### Data for crystals that contain nickel: longitudinal speed of sound, transverse speed of sound and maximum zone-centre phonon frequency without LO shift

The table below lists the longitudinal speed of sound, transverse speed of sound and maximum zone-centre phonon frequency without LO shift of 7 crystals that contain nickel, as I calculated them with PBEsol in VASP.

| crystal | longitudinal speed of sound (km/s) | transverse speed of sound (km/s) | max. phonon at Γ, no LO shift (cm⁻¹) |
|---|---|---|---|
| NiAg5Sn2 (Pmm2) | 3.87 | 1.753 | 181 |
| ScInNi2 (Heusler) | 5.23 | 2.743 | 247 |
| NiPtRu2 (P3m1) | 5.57 | 2.813 | 287 |
| LiNi2P2 (I4/mmm) | 6.33 | 3.085 | 498 |
| NiPtRu2 (P4/mmm) | 5.81 | 3.118 | 212 |
| TaNiSi4 (R-3m) | 6.25 | 3.320 | 415 |
| Al3Ni2Ru (Cmmm) | 6.57 | 3.401 | 399 |

The maximum zone-centre phonon frequency without LO shift of LiNi2P2, 498 cm⁻¹, is the highest in the table, and that of NiAg5Sn2, 181 cm⁻¹, is the lowest. Crystals with a higher maximum zone-centre phonon frequency without LO shift mostly have a higher longitudinal speed of sound as well. I note ScInNi2 and NiPtRu2 (P4/mmm) as one departure from the rule. The maximum zone-centre phonon frequency without LO shift of ScInNi2 (247 cm⁻¹) is higher than that of NiPtRu2 (P4/mmm) (212 cm⁻¹), and still its longitudinal speed of sound, 5.23 km/s, is lower than 5.81 km/s.